Point defects in crystals that contain zirconium and their calculated defect formation energy, outward shift of the neighbours and maximum shift of a host atom

The table lists the defect formation energy, outward shift of the neighbours and maximum shift of a host atom of 10 point defects in crystals that contain zirconium, as calculated with PBE+D3(BJ) in VASP 6.6.1.

| crystal | crystal structure | defect | defect formation energy (eV) | mean outward shift of neighbours (Å) | max. shift of a host atom (Å) |
|---|---|---|---|---|---|
| ZrHfTa2S8 | P2/m | Zr-on-Ta antisite (site 2 of 2), cell of 24 atoms | -1.4 | 0.061 | 0.07 |
| ZrHf3Se2S6 | Cm | Se-on-S antisite (site 4 of 6), cell of 24 atoms | 0.5 | 0.030 | 0.04 |
| ZrHfSeS3 | P3m1 | Se-on-S antisite (site 3 of 3), cell of 24 atoms | 0.5 | 0.031 | 0.04 |
| ZrTiS4 | P3m1 | S vacancy (site 3 of 4), cell of 23 atoms | 2.6 | 0.262 | 0.27 |
| ZrHf4TeSe9 | P3m1 | Se vacancy (site 5 of 9), cell of 44 atoms | 3.2 | 0.300 | 0.32 |
| Zr2Pt3Se7S3 | P3m1 | Pt vacancy (site 1 of 3), cell of 44 atoms | 3.7 | 0.058 | 0.16 |
| ZrHf2Se6 | P-3m1 | Se vacancy (site 1 of 3), cell of 35 atoms | 3.9 | 0.054 | 0.05 |
| ZrSeS | P6_3mc | Se-on-Zr antisite, cell of 24 atoms | 4.7 | 0.079 | 0.21 |
| ZrWMo2S8 | Pmm2 | S-on-Mo antisite (site 2 of 2), cell of 24 atoms | 5.3 | 0.052 | 0.08 |
| CeZrS2O2 | R3m | Ce vacancy, cell of 23 atoms | 6.7 | 0.136 | 2.13 |

Crystals with a larger outward shift of the neighbours tend to have a larger maximum shift of a host atom as well. Against this trend, the maximum shift of a host atom of the Zr-on-Ta antisite in ZrHfTa2S8 (0.07 Å) is smaller than that of the Pt vacancy in Zr2Pt3Se7S3 (0.16 Å), even though the outward shift of the neighbours of the Zr-on-Ta antisite in ZrHfTa2S8 (0.061 Å) is larger than that of the Pt vacancy in Zr2Pt3Se7S3 (0.058 Å). For the defect energies, neutral defects and exchange of atoms with the pure elements are assumed.